For each of 10 selenium-doped crystals, the table gives change in volume per atom and substitution energy. These are PET-MAD-S 1.6 results obtained with UPET 0.3.1.

```
crystal      crystal structure                                                              defect  change in volume (%)  substitution energy (eV)
Al2Ga3As2P3                 Cm                                          Se-doped, cell of 30 atoms                 0.242                     −0.37
Cu4BrCl3                  P3m1                                          Se-doped, cell of 32 atoms                 1.086                      0.75
GaP                zinc blende                                          Se-doped, cell of 32 atoms                 0.995                     −0.04
MoP                    WC type  Se-doped, +2% biaxial strain in the (0001) plane, cell of 36 atoms                 0.431                      1.33
HgP4                    P2_1/c                                          Se-doped, cell of 30 atoms                 1.067                      0.52
Sr3Ge2As4               P2_1/c                                          Se-doped, cell of 36 atoms                 0.158                     −1.11
SrCu4As2                  R-3m                                          Se-doped, cell of 28 atoms                 0.544                     −0.24
AlP                zinc blende                                          Se-doped, cell of 54 atoms                 0.393                     −0.38
TaCd2SbAs4                Pmm2                                          Se-doped, cell of 32 atoms                −1.492                     −0.81
GaIn2Sb2As              Pmn2_1                                          Se-doped, cell of 24 atoms                 1.111                     −0.21
```

Of the crystals listed, Se-doped MoP has the highest substitution energy and Se-doped Sr3Ge2As4 the lowest. As a tendency, substitution energy is higher in crystals whose change in volume per atom is larger. One exception: Se-doped GaIn2Sb2As, with change in volume per atom 1.111 %, has a substitution energy of −0.21 eV, while Se-doped MoP, with change in volume per atom 0.431 %, has 1.33 eV. So Se-doped GaIn2Sb2As has the larger change in volume per atom but its substitution energy is lower. Mean substitution energy: −0.55 eV for the 5 crystals that contain arsenic, 0.44 eV for the rest.